The density of states near the Fermi level and work function of films with (001) faces

I used SIESTA with vdW-DF to calculate the density of states near the Fermi level and work function for 7 films with (001) faces. The table gives the values I obtained. For the geometry of each crystal I used structures relaxed earlier with PBEsol.

```
crystal,crystal structure,film,DOS within 0.2 eV of the Fermi level (states/eV per atom),work function (eV)
PdSi(001),Pmmn,10.0 Å,0.2,3.9
TiN(001),rock salt,12.6 Å,0.4,2.8
CoCuTe4(001),P2_1/c,12.7 Å,0.6,4.6
AlMoB(001),Cmcm,6.2 Å,0.7,4.2
Ir(001),–,"10 Å, Ir at the surface",1.0,5.1
Pt2Ir3(001),–,"10 Å, Pt at the surface",1.2,5.4
Ni2Pd(001),C2/c,10.5 Å,1.6,5.0
```

Crystals with a larger work function mostly have a higher density of states near the Fermi level as well, though this is a tendency and not a strict rule. I noticed at least one case that does not fit. With 3.9 eV, the work function of PdSi(001) is larger than the 2.8 eV of TiN(001), but the density of states near the Fermi level of PdSi(001) is lower, at 0.2 states/eV per atom against 0.4 states/eV per atom.